Data set on antimony-doped crystals: change in volume per atom and distance to the site's neighbours

The table below lists the change in volume per atom and distance to the site's neighbours of 14 antimony-doped crystals, as calculated with PBE in VASP.

```
crystal    crystal structure                                                                defect  change in volume (%)  mean distance to neighbours (Å)
Cu2ZnSnS4                I-4                                            Sb-doped, cell of 32 atoms                  0.75                           2.5666
SiC                   P6_3mc  Sb-doped, +1.2% biaxial strain in the (0001) plane, cell of 32 atoms                  1.03                           2.0829
MoP                  WC type    Sb-doped, +2% biaxial strain in the (0001) plane, cell of 36 atoms                  1.04                           2.6270
Zn2SeS                 P-4m2     Sb-doped, +3% biaxial strain in the (001) plane, cell of 32 atoms                  1.28                           2.5833
V6OsGe                  Pm-3                                            Sb-doped, cell of 32 atoms                  1.42                           2.7465
GeSn3O8                 Immm                                            Sb-doped, cell of 24 atoms                  1.55                           2.0569
ZnGa2Se4                 I-4     Sb-doped, +3% biaxial strain in the (001) plane, cell of 35 atoms                  1.55                           2.8213
Si3Ge                    R-3                                            Sb-doped, cell of 32 atoms                  1.65                           2.6555
ZnS                   P6_3mc                                            Sb-doped, cell of 48 atoms                  1.86                           2.5783
RuSi                   P2_13                                            Sb-doped, cell of 32 atoms                  2.36                           2.8214
Si7C                    Amm2                                            Sb-doped, cell of 32 atoms                  2.39                           2.6160
HfPdSi                  Pnma                                            Sb-doped, cell of 24 atoms                  2.74                           2.7965
MgZn2O3                 P3m1                                            Sb-doped, cell of 36 atoms                  3.93                           2.1692
SiGe3O8                 Cmmm                                            Sb-doped, cell of 24 atoms                  5.96                           2.0454
```

The smallest change in volume per atom was calculated for Sb-doped Cu2ZnSnS4, 0.75 %, whereas Sb-doped SiGe3O8 reaches the largest change in volume per atom in the set, 5.96 %. No tendency linking the distance to the site's neighbours to the change in volume per atom could be identified from these data. A mean change in volume per atom of 3.81 % is obtained for the 3 crystals that contain oxygen, compared with 1.64 % for the others.